Lanthanum-doped crystals and their density of states near the Fermi level and substitution energy

The calculations used PBE in GPAW and cover 6 lanthanum-doped crystals. For each, the table gives the density of states near the Fermi level and substitution energy.

```
crystal    crystal structure                      defect  DOS within 0.4 eV of the Fermi level (states/eV per atom)  substitution energy (eV)
Ba5Si3                P4/ncc  La-doped, cell of 32 atoms                                                       0.64                     -0.06
YB6                    Pm-3m  La-doped, cell of 56 atoms                                                       0.13                     -1.04
Ba2TiNbO6             P4/mmm  La-doped, cell of 30 atoms                                                       0.25                     -0.46
BaSi2              CdI2 type  La-doped, cell of 27 atoms                                                       0.35                     -0.46
SrGa2                 P6/mmm  La-doped, cell of 24 atoms                                                       0.48                     -0.43
Li                       bcc  La-doped, cell of 54 atoms                                                       0.53                      0.81
```

Of all crystals listed, La-doped Li has the highest substitution energy (0.81 eV), while La-doped YB6 has the lowest substitution energy (-1.04 eV). The substitution energy mostly increases with the density of states near the Fermi level, so a higher density of states near the Fermi level usually means a higher substitution energy. The tendency does not hold for La-doped Ba5Si3 and La-doped Li. Although La-doped Ba5Si3 has a higher density of states near the Fermi level, 0.64 states/eV per atom compared with 0.53 states/eV per atom, its substitution energy of -0.06 eV is lower than the 0.81 eV of La-doped Li. The defects carry no charge. Their energies are referenced to the pure elements, with which atoms are exchanged.